### Calculated mean nearest-neighbour distance and surface energy of films with (10-11) faces

For 9 films with (10-11) faces, the mean nearest-neighbour distance and surface energy were calculated with PET-OMat-S, using UPET. The results are collected in the following table.

```json
[
  {"crystal": "Ag6Au7(10-11)", "crystal structure": "R-3m", "film": "13.9 Å", "mean nearest-neighbour distance (Å)": 2.786, "surface energy (J/m²)": 0.64},
  {"crystal": "Ni3S2(10-11)", "crystal structure": "R32", "film": "12.2 Å", "mean nearest-neighbour distance (Å)": 2.221, "surface energy (J/m²)": 0.70},
  {"crystal": "CdTiO3(10-11)", "crystal structure": "R-3", "film": "4.3 Å", "mean nearest-neighbour distance (Å)": 1.895, "surface energy (J/m²)": 0.83},
  {"crystal": "MoB2(10-11)", "crystal structure": "P6/mmm", "film": "10.2 Å", "mean nearest-neighbour distance (Å)": 1.917, "surface energy (J/m²)": 0.95},
  {"crystal": "CrB2(10-11)", "crystal structure": "P6/mmm", "film": "3.9 Å", "mean nearest-neighbour distance (Å)": 1.825, "surface energy (J/m²)": 1.88},
  {"crystal": "Li2HfN2(10-11)", "crystal structure": "P-3m1", "film": "7.5 Å", "mean nearest-neighbour distance (Å)": 1.941, "surface energy (J/m²)": 2.00},
  {"crystal": "Ni2Cu3(10-11)", "crystal structure": "R-3m", "film": "6.5 Å", "mean nearest-neighbour distance (Å)": 2.440, "surface energy (J/m²)": 2.02},
  {"crystal": "Rh(10-11)", "crystal structure": "hcp", "film": "10.3 Å", "mean nearest-neighbour distance (Å)": 2.664, "surface energy (J/m²)": 2.12},
  {"crystal": "IrRu(10-11)", "crystal structure": "R-3m", "film": "7.0 Å", "mean nearest-neighbour distance (Å)": 2.618, "surface energy (J/m²)": 2.78}
]
```

Of all the crystals listed, IrRu(10-11) had the highest surface energy and Ag6Au7(10-11) the lowest. Between the surface energy and the mean nearest-neighbour distance, no clear relation could be made out for these crystals.